Using LAMMPS at the MEAM level, we calculated the volume per atom and density of 14 crystals that contain nickel. The values are listed below. The mean atomic mass is determined by the formula and does not depend on the calculations.

```
crystal,structure,volume per atom (Å³),mean atomic mass (u),density (g/cm³)
Ni2Pd,P6_3/mmc,12.8,74.60,9.697
CoNi,Fd-3m,11.0,58.81,8.878
CoNi,CsCl type,11.0,58.81,8.842
FeCoNi6,R-3m,11.1,58.37,8.703
MnCo2Ni,P4mm,11.3,57.87,8.541
Mn3Fe2Ni5,P4/mmm,11.7,57.00,8.100
Cr2Fe2Ni,Fmm2,11.7,54.88,7.792
Fe2Ni,cubic Laves,12.2,56.79,7.702
Al5Co4Ni,P4/m,11.8,42.93,6.064
Ti2Ni,antifluorite,16.2,51.48,5.284
TiAlNi,Amm2,14.1,44.51,5.253
TiAl3Ni2,P-3m1,14.2,41.03,4.796
Ti6AlNi,Pm-3,16.2,46.61,4.767
Al2Ni,Immm,13.3,37.55,4.680
```

If the crystals are compared in pairs, the one with the higher density usually has the smaller volume per atom. Compare Ni2Pd with MnCo2Ni: Ni2Pd has the higher density (9.697 g/cm³ against 8.541 g/cm³) but the larger volume per atom (12.8 Å³ against 11.3 Å³).

Ni2Pd is denser than MnCo2Ni even though its atoms take up more room. The reason is its higher mean atomic mass, 74.60 u against 57.87 u, since density is simply mean atomic mass divided by volume per atom. For the 4 crystals that contain titanium, the mean volume per atom comes to 15.2 Å³. For all other crystals it is 11.8 Å³.